## Computed density and mean nearest-neighbour distance of selected crystals that contain tin

Unnamed-code calculations at the PBEsol level gave the density and mean nearest-neighbour distance of 13 crystals that contain tin shown in the table. The mean atomic mass given in the table is obtained from the formula, not from the calculations.

```
crystal             density (g/cm³)  mean atomic mass (u)  mean nearest-neighbour distance (Å)
AgSn (R-3m)                   8.918                113.29                                2.922
Ge3SnTe4 (R3m)                6.353                105.88                                2.862
SiSn3 (P-4m2)                 5.190                 96.05                                2.676
La2SnPbO2 (P4mm)              7.618                105.95                                2.623
NiCuSn2 (P-3m1)               8.566                 89.91                                2.557
Si2Ge3Sn3 (Fmm2)              4.990                 78.77                                2.504
Si5Sn3 (Amm2)                 4.140                 62.07                                2.466
SiGe2Sn (Pm)                  4.911                 73.01                                2.455
Cu2ZnSnS4 (I-4)               4.699                 54.93                                2.301
SrSnO3 (P6_3/mmc)             5.665                 50.87                                2.230
BaTi2SnO6 (P4/mmm)            6.100                 44.78                                2.121
SnO2 (Pa-3)                   7.491                 50.24                                2.088
Sn3N4 (P31c)                  5.786                 58.88                                2.030
```

- With 2.922 Å, AgSn has the largest mean nearest-neighbour distance in the table, while Sn3N4 has the smallest, 2.030 Å.
- There is a tendency for the mean atomic mass to be higher in crystals whose mean nearest-neighbour distance is larger.
- The trend is broken by SrSnO3 and Sn3N4. With 2.230 Å, SrSnO3 has a larger mean nearest-neighbour distance than Sn3N4 with 2.030 Å, but the mean atomic mass of SrSnO3 (50.87 u) is lower than that of Sn3N4 (58.88 u).